The table lists the maximum atomic spin moment and distance to the site's neighbours of 9 point defects in crystals that contain bismuth. All values were calculated with r2SCAN in VASP.

<table>
<tr><th>crystal</th><th>crystal structure</th><th>defect</th><th>max. spin moment of an atom (μB)</th><th>mean distance to neighbours (Å)</th></tr>
<tr><td>BiSb3Br4O4</td><td>–</td><td>Sn-doped, sheet, cell of 24 atoms</td><td>0.363</td><td>2.2186</td></tr>
<tr><td>MnBi2Te4</td><td>–</td><td>12.5% Sn, sheet</td><td>4.374</td><td>3.1331</td></tr>
<tr><td>YBi2ClO4</td><td>P4/mmm</td><td>S-doped, cell of 32 atoms</td><td>0.360</td><td>3.5718</td></tr>
<tr><td>Bi2SeO2</td><td>I4/mmm</td><td>Gd-doped, cell of 25 atoms</td><td>6.760</td><td>2.3277</td></tr>
<tr><td>BiFeO3</td><td>R3c</td><td>Co-doped, cell of 30 atoms</td><td>3.954</td><td>2.0286</td></tr>
<tr><td>LaFe2BiO6</td><td>R3</td><td>Pb-doped, cell of 30 atoms</td><td>3.973</td><td>2.2651</td></tr>
<tr><td>SrBiClO2</td><td>Cmcm</td><td>25% Se</td><td>0.338</td><td>3.6333</td></tr>
<tr><td>BiSbO4</td><td>Cmmm</td><td>N-doped, cell of 24 atoms</td><td>0.267</td><td>2.0121</td></tr>
<tr><td>BiVO4</td><td>I4_1/a</td><td>Sn-doped, cell of 24 atoms</td><td>0.314</td><td>2.3618</td></tr>
</table>

Of all the crystals, SrBiClO2 with 25% Se has the largest distance to the site's neighbours. It is 3.6333 Å. At the other end stands N-doped BiSbO4, with 2.0121 Å. There is no clear connection between the distance to the site's neighbours and the maximum atomic spin moment in these data.